We used VASP with PBEsol to calculate the transverse speed of sound, Young's modulus and longitudinal speed of sound of 17 crystals of four elements. The table shows the values. Whether every crystal here can be made is not shown by calculations of this kind. Some of them exist only on paper.

| crystal | transverse speed of sound (km/s) | Young's modulus (GPa) | longitudinal speed of sound (km/s) |
|---|---|---|---|
| Sc3Al2InN6 (Cm) | 5.253 | 347.7 | 8.894 |
| ZrNbCN (P4/mmm) | 4.986 | 463.6 | 8.405 |
| TiNbNO3 (P2_1) | 4.465 | 285.8 | 8.234 |
| Sc2SiGeO7 (Cm) | 3.933 | 156.7 | 7.719 |
| Ga4Si2SeS (I-4) | 2.919 | 90.4 | 5.170 |
| Al3GaSb2As2 (R3m) | 2.707 | 80.9 | 4.843 |
| Zn4TeSeS2 (Amm2) | 2.429 | 77.1 | 4.588 |
| Cs2KLa3S6 (C2/m) | 2.290 | 55.1 | 4.099 |
| RbKCu2O4 (Amm2) | 2.105 | 41.9 | 4.067 |
| Cs2CdS2O6 (R-3m) | 2.019 | 48.5 | 3.614 |
| Mg2Cd2TeS3 (R3m) | 2.009 | 43.9 | 4.293 |
| Mg3Zn2CdSe6 (P3m1) | 2.007 | 47.2 | 4.194 |
| Bi4TeSeO4 (Cmmm) | 1.969 | 97.3 | 3.719 |
| CuAuPd4Sn2 (Pmmm) | 1.744 | 102.7 | 4.176 |
| MgMnTeSe (Pmm2) | 1.713 | 33.8 | 3.844 |
| ZnCdHgSe3 (Imm2) | 1.657 | 48.0 | 3.507 |
| GaAgHg2Te4 (I-4) | 1.492 | 42.2 | 3.069 |

The highest longitudinal speed of sound in the table is that of Sc3Al2InN6, 8.894 km/s. The lowest is that of GaAgHg2Te4, 3.069 km/s. Where the longitudinal speed of sound is higher, the transverse speed of sound is usually higher too. CuAuPd4Sn2 and Cs2CdS2O6 go against this tendency. The longitudinal speed of sound of CuAuPd4Sn2 is higher (4.176 km/s against 3.614 km/s), yet its transverse speed of sound is lower (1.744 km/s against 2.019 km/s). Mg2Cd2TeS3 and Cs2KLa3S6 likewise depart from the trend. Of the two, Mg2Cd2TeS3 has the higher longitudinal speed of sound (4.293 km/s and 4.099 km/s). The transverse speed of sound of Mg2Cd2TeS3 (2.009 km/s) is nonetheless lower than that of Cs2KLa3S6 (2.290 km/s). The 3 crystals that contain nitrogen have a mean longitudinal speed of sound of 8.511 km/s. The others have a mean of 4.350 km/s.